**Values of change in volume per atom and distance to the site's neighbours in point defects in crystals that contain indium**

Here we report calculated change in volume per atom and distance to the site's neighbours for 8 point defects in crystals that contain indium. All values come from PBE+D3(BJ) calculations run in GPAW.

| crystal | crystal structure | defect | change in volume (%) | mean distance to neighbours (Å) |
|---|---|---|---|---|
| GaIn3Se2S2 | P3m1 | Cd-doped, −3% biaxial strain in the (0001) plane, cell of 32 atoms | −1.19 | 2.63 |
| In8Te3Se3S2 | P3m1 | 4.17% Si | −0.58 | 2.42 |
| In4Se3S | P3m1 | 16.7% Bi | 1.58 | 2.99 |
| Ga3InTeSe3 | P3m1 | 16.7% Bi | 2.03 | 2.82 |
| GaInSeS | R3m | Hg-doped, cell of 28 atoms | −1.17 | 2.66 |
| GaIn3Se4 | P3m1 | Te-doped, cell of 32 atoms | 1.37 | 2.79 |
| Ga3InTe2Se2 | P3m1 | Ge-doped, cell of 32 atoms | 0.32 | 2.59 |
| Ga2In6Se5S3 | Pm | 20% Br | 1.04 | 2.81 |

The distance to the site's neighbours ranges from 2.42 Å for In8Te3Se3S2 with 4.17% Si to 2.99 Å for In4Se3S with 16.7% Bi. On the whole, the change in volume per atom rises with the distance to the site's neighbours.

Compare Cd-doped GaIn3Se2S2 and In8Te3Se3S2 with 4.17% Si. Cd-doped GaIn3Se2S2 has the larger distance to the site's neighbours, 2.63 Å against 2.42 Å, yet the change in volume per atom of Cd-doped GaIn3Se2S2, at −1.19 %, is smaller than the −0.58 % of In8Te3Se3S2 with 4.17% Si. The 3 crystals that contain tellurium have a mean distance to the site's neighbours of 2.61 Å, compared with 2.78 Å for the rest.